This table holds calculated mean nearest-neighbour distance, density and band gap for 11 crystals of space group P-62m that contain oxygen. The method was PBE, run in VASP 6.6.1.

```
crystal   mean nearest-neighbour distance (Å)  density (g/cm³)  band gap (eV)
TiO                                      2.02             5.06           0.00
ZrO                                      2.19             6.83           0.00
Na4Te6CO                                 2.49             4.14           0.00
Ag4Te6CO                                 2.41             6.81           0.00
Li4Te6CO                                 2.39             4.81           0.00
Na2OsO4                                  2.04             5.74           0.19
NaO                                      1.96             2.52           1.77
LiO                                      1.78             2.28           1.84
KO                                       2.11             2.42           2.11
Ba2H3NO6                                 1.38             3.87           2.83
Sr2H3NO6                                 1.35             3.42           2.84
```

Take the averages. The 3 crystals that contain tellurium come to 0.00 eV in band gap, and the rest to 1.45 eV. Crystals with a larger mean nearest-neighbour distance tend to have a smaller band gap. The rule is not strict. KO is an exception. Its mean nearest-neighbour distance is larger than that of TiO (2.11 Å against 2.02 Å). Yet its band gap is larger: 2.11 eV against 0.00 eV.